**Selected crystals of space group R-3m and their calculated Young's modulus, transverse speed of sound and mean nearest-neighbour distance**

The following table presents the Young's modulus, transverse speed of sound and mean nearest-neighbour distance of 9 crystals of space group R-3m, as calculated with PET-OMat-S using UPET.

| crystal | Young's modulus (GPa) | transverse speed of sound (km/s) | mean nearest-neighbour distance (Å) |
|---|---|---|---|
| Ni4Pt | 246 | 2.82 | 2.4897 |
| TaVGe2 | 114 | 2.13 | 2.5455 |
| Y4Se3 | 82 | 2.41 | 2.8718 |
| Sn5Te3Se2 | 53 | 1.83 | 3.1161 |
| Mn5Si2 | 268 | 3.86 | 2.4141 |
| Zr2V3Zn | 81 | 2.10 | 2.7003 |
| PtSnO2 | 58 | 1.47 | 2.0845 |
| ZnPbTe2 | 28 | 1.16 | 3.0128 |
| CrFe3 | 162 | 2.80 | 2.4674 |

The table shows a tendency for the transverse speed of sound to increase along with the Young's modulus, such that crystals with a higher Young's modulus mostly have a higher transverse speed of sound. TaVGe2 and Y4Se3 do not follow the tendency. The Young's modulus is 114 GPa for TaVGe2 and 82 GPa for Y4Se3, so higher for TaVGe2, while the transverse speed of sound of TaVGe2 (2.13 km/s) is lower than that of Y4Se3 (2.41 km/s). The transverse speed of sound ranges from 1.16 km/s for ZnPbTe2 to 3.86 km/s for Mn5Si2.